This record gives calculated maximum atomic spin moment and density for 15 crystals of space group P4/mmm. The calculations were run in VASP with PBE.

```json
[
  {"crystal": "Mn3Zn2Tl", "max. spin moment of an atom (μB)": 3.503, "density (g/cm³)": 8.7},
  {"crystal": "BaCaMn2O6", "max. spin moment of an atom (μB)": 2.673, "density (g/cm³)": 5.5},
  {"crystal": "Fe6CoNi", "max. spin moment of an atom (μB)": 2.646, "density (g/cm³)": 8.1},
  {"crystal": "MnHg3", "max. spin moment of an atom (μB)": 4.030, "density (g/cm³)": 12.7},
  {"crystal": "FeCoNi2", "max. spin moment of an atom (μB)": 2.759, "density (g/cm³)": 8.7},
  {"crystal": "BaSrRu2O6", "max. spin moment of an atom (μB)": 1.280, "density (g/cm³)": 6.7},
  {"crystal": "Sr2CoNiO5", "max. spin moment of an atom (μB)": 2.276, "density (g/cm³)": 5.5},
  {"crystal": "KScFe2O4", "max. spin moment of an atom (μB)": 2.816, "density (g/cm³)": 4.2},
  {"crystal": "Co4CuPd", "max. spin moment of an atom (μB)": 1.901, "density (g/cm³)": 7.5},
  {"crystal": "Sr2MnCoO6", "max. spin moment of an atom (μB)": 2.543, "density (g/cm³)": 5.6},
  {"crystal": "Fe2CoAu", "max. spin moment of an atom (μB)": 2.722, "density (g/cm³)": 11.4},
  {"crystal": "Ni7Au", "max. spin moment of an atom (μB)": 0.686, "density (g/cm³)": 10.7},
  {"crystal": "AlNi6Cu", "max. spin moment of an atom (μB)": 0.386, "density (g/cm³)": 8.2},
  {"crystal": "Ti2Co5NiMo2", "max. spin moment of an atom (μB)": 1.345, "density (g/cm³)": 8.3},
  {"crystal": "Sr2MnHgO4", "max. spin moment of an atom (μB)": 2.577, "density (g/cm³)": 5.8}
]
```

The data showed no consistent trend between the maximum atomic spin moment and the density. BaCaMn2O6 (2.673 μB) and Fe2CoAu (2.722 μB) were nearly equal in maximum atomic spin moment. The density, however, was 5.5 g/cm³ for BaCaMn2O6 and 11.4 g/cm³ for Fe2CoAu.